The table lists the Debye temperature and volume per atom of 14 crystals that contain oxygen, calculated with PBE in the unnamed plane-wave code.

| crystal | structure | elastic Debye temperature (K) | volume per atom (Å³) |
|---|---|---|---|
| CsYWMoO8 | P3m1 | 206.3 | 22.617 |
| ZrTi2Pb3O9 | Cmm2 | 284.9 | 14.311 |
| CaLaBi2O6 | Fm-3m | 317.3 | 17.065 |
| KSbO3 | R-3 | 354.7 | 16.117 |
| Li2CuWMoO8 | P1 | 412.3 | 11.285 |
| TiSn3O8 | C222 | 420.3 | 13.610 |
| BaRuO3 | cubic perovskite | 472.6 | 13.231 |
| LiTaO3 | R3c | 501.7 | 10.832 |
| SrRuO3 | cubic perovskite | 516.7 | 12.448 |
| CoO | R-3m | 522.3 | 9.230 |
| TiSiN2O | P2_1 | 565.2 | 14.383 |
| Sc3GaO6 | R-3 | 608.3 | 11.957 |
| GaBO3 | R-3c | 725.0 | 8.912 |
| SiGe3O8 | P2/m | 781.9 | 9.307 |

- The data showed a general tendency for the volume per atom to be smaller where the Debye temperature was higher.
- The tendency did not hold for TiSiN2O compared with Li2CuWMoO8: with a higher Debye temperature (565.2 K against 412.3 K), TiSiN2O had a larger volume per atom, 14.383 Å³ against 11.285 Å³.
- Among these crystals, the Debye temperature was highest for SiGe3O8, with 781.9 K, and lowest for CsYWMoO8, with 206.3 K.

These results did not indicate whether all listed crystals are accessible in practice, and some of them have been described only on paper.